## Computed volume per atom and density, crystals of space group P2/m

The table lists the volume per atom and density of 16 crystals of space group P2/m, calculated with PBEsol in VASP. Mean atomic masses are taken from the formulas, not from the calculations.

```
crystal     volume per atom (Å³)  density (g/cm³)  mean atomic mass (u)
BaNaSi4                     23.5              3.2                 45.44
Mg6SO5                      10.7              3.3                 21.49
Ti3SiO8                      9.7              4.3                 24.97
RbYMg4Sb4                   29.2              4.3                 75.86
CaY2Te2Se2                  30.5              4.9                 90.15
Y3Sc2BN6                    12.4              5.1                 37.62
Si3SnO8                      8.9              5.2                 27.58
In3SbAs2                    24.3              7.0                102.68
TiFeTe4                     23.8              7.1                102.35
Cr3CoAs4                    14.8              7.2                 64.33
WGe2SnO8                    10.7              7.5                 47.98
MnCoSb4                     20.2              8.2                100.15
FeRuTe4                     21.5              8.6                111.22
TaNbSb4                     22.2              9.5                126.82
TiTa2NbN4                   10.2             11.3                 69.84
Nb3W                        16.9             11.4                115.64
```

Most crystals with a higher density also have a higher mean atomic mass, with some exceptions. The trend does not always hold. TiTa2NbN4 has a higher density than In3SbAs2 (11.3 g/cm³ against 7.0 g/cm³), yet its mean atomic mass is lower: 69.84 u compared with 102.68 u. Volume per atom explains why In3SbAs2 is less dense than TiTa2NbN4 despite its heavier atoms: 24.3 Å³ for In3SbAs2 against 10.2 Å³ for TiTa2NbN4. Density equals mean atomic mass over volume per atom, so the volume difference decides the comparison. The density hardly separates TiTa2NbN4 (11.3 g/cm³) from Nb3W (11.4 g/cm³), while the mean atomic mass does, with 69.84 u against 115.64 u. Crystals that contain niobium, 3 in number, average 10.7 g/cm³ in density, compared with 5.8 g/cm³ for the rest. The density ranges from 3.2 g/cm³ for BaNaSi4 to 11.4 g/cm³ for Nb3W.